## Fermi velocity and density of states near the Fermi level for a set of crystals of space group P-4m2

The following 10 crystals of space group P-4m2 were calculated with PBE in FLEUR, and the table gives their Fermi velocity and density of states near the Fermi level. The crystal structures had been relaxed with PBEsol before these calculations. Mean atomic masses in the table are derived from the formulae, not from the calculations.

```
crystal  mean Fermi velocity (×10⁵ m/s)  DOS within 0.2 eV of the Fermi level (states/eV per atom)  mean atomic mass (u)
TiAlN2                              3.1                                                      0.555                 25.72
FeCoN2                              3.3                                                      0.624                 35.70
NbSiC2                              3.5                                                      0.644                 36.25
TlNiSb2                             4.6                                                      0.416                126.65
CdCuO2                              4.8                                                      0.246                 51.99
Si2GeC                              5.1                                                      0.218                 35.20
TiTaC2                              5.5                                                      0.353                 63.21
ZrTaC2                              5.7                                                      0.350                 74.05
TaNbC2                              6.1                                                      0.416                 74.47
SiPb3                               6.3                                                      0.267                162.42
```

SiPb3 has the highest Fermi velocity in this set (6.3 ×10⁵ m/s). The lowest value is that of TiAlN2 (3.1 ×10⁵ m/s). In general, the Fermi velocity is higher where the mean atomic mass is higher. The relation is a tendency, not a rule. The tendency does not hold for TlNiSb2 compared with TiTaC2. With a higher mean atomic mass (126.65 u, against 63.21 u for TiTaC2), TlNiSb2 has a lower Fermi velocity, 4.6 ×10⁵ m/s against 5.5 ×10⁵ m/s. FeCoN2 and Si2GeC have nearly the same mean atomic mass (35.70 u and 35.20 u) but clearly different Fermi velocities (3.3 ×10⁵ m/s and 5.1 ×10⁵ m/s). Splitting the table by whether the crystals contain tantalum gives mean Fermi velocities of 5.8 ×10⁵ m/s for those 3 crystals and 4.4 ×10⁵ m/s for the others.